Listed here are 9 crystals that contain indium together with their formation energy, band gap and mean nearest-neighbour distance, which were obtained from GAM calculations in VASP. No calculation is involved in the mean atomic mass, which follows from the composition given by the formula.

```
crystal              formation energy (eV/atom)  mean atomic mass (u)  band gap (eV)  mean nearest-neighbour distance (Å)
LiIn2AgS4 (I-4)                           -0.60                 59.09           1.68                                2.516
InPd6Sn (Fm-3m)                           -0.57                109.01           0.00                                2.883
AlIn4P5 (I-4m2)                           -0.05                 64.11           1.37                                2.517
Zr6In2Ni (P-62m)                          -0.22                 92.85           0.00                                2.882
Sc2Ga3InN6 (P-3m1)                        -0.13                 41.50           1.39                                2.214
InNi6Sn (P-6m2)                           -0.24                 73.21           0.00                                2.583
In2CuAgS4 (I-4)                           -0.37                 66.16           0.48                                2.467
Sc2Al3InN6 (P-3m1)                        -0.39                 30.81           1.12                                2.140
InCo4Sn2Sb (I4/mmm)                        0.65                 88.72           0.00                                2.541
```

Averaged over the 3 entries that contain tin, the band gap is 0.00 eV, whereas the remaining crystals average 1.01 eV. Crystals with a higher mean atomic mass tend to have a smaller band gap. An exception is LiIn2AgS4: its mean atomic mass (59.09 u) is higher than that of Sc2Al3InN6 (30.81 u), yet its band gap, 1.68 eV, is larger than that of Sc2Al3InN6 (1.12 eV).